# A table of calculated minimum optical phonon frequency, maximum zone-centre phonon frequency without LO shift and volume per atom for crystals of space group I4mm

For 9 crystals of space group I4mm, the minimum optical phonon frequency, maximum zone-centre phonon frequency without LO shift and volume per atom were computed at the SevenNet-0+D3(BJ) level with SevenNet. The values are given in the table. Values of the mean atomic mass were taken from the formula of each crystal rather than from the calculations.

<table>
<tr><th>crystal</th><th>mean atomic mass (u)</th><th>min. optical phonon at Γ (cm⁻¹)</th><th>max. phonon at Γ, no LO shift (cm⁻¹)</th><th>volume per atom (Å³)</th></tr>
<tr><td>Ca4SbAsO</td><td>53</td><td>72.24</td><td>318.1</td><td>23.5</td></tr>
<tr><td>YScAlN3</td><td>34</td><td>−225.26</td><td>724.6</td><td>11.7</td></tr>
<tr><td>Hg2ICl</td><td>141</td><td>11.69</td><td>230.9</td><td>31.4</td></tr>
<tr><td>YAlGaN3</td><td>38</td><td>−195.55</td><td>734.9</td><td>11.2</td></tr>
<tr><td>ZnSnO2</td><td>54</td><td>124.69</td><td>463.6</td><td>16.0</td></tr>
<tr><td>LaScPbO4</td><td>65</td><td>−66.18</td><td>548.8</td><td>14.8</td></tr>
<tr><td>RbKMnF4</td><td>36</td><td>76.56</td><td>385.3</td><td>17.6</td></tr>
<tr><td>BaLaScO4</td><td>55</td><td>−96.93</td><td>534.2</td><td>15.4</td></tr>
<tr><td>YAlInN3</td><td>45</td><td>−263.28</td><td>632.2</td><td>12.1</td></tr>
</table>

The sequence by maximum zone-centre phonon frequency without LO shift was the sequence by volume per atom reversed, for every crystal in the table. The calculations placed Hg2ICl at the top of the range in volume per atom, with 31.4 Å³, and YAlGaN3 at the bottom, with 11.2 Å³. For the 3 crystals that contain yttrium, the mean volume per atom came to 11.7 Å³. For the remaining crystals it came to 19.8 Å³.

Imaginary phonon frequencies were listed as negative values in the table, and their presence showed that the structure was unstable in the form considered.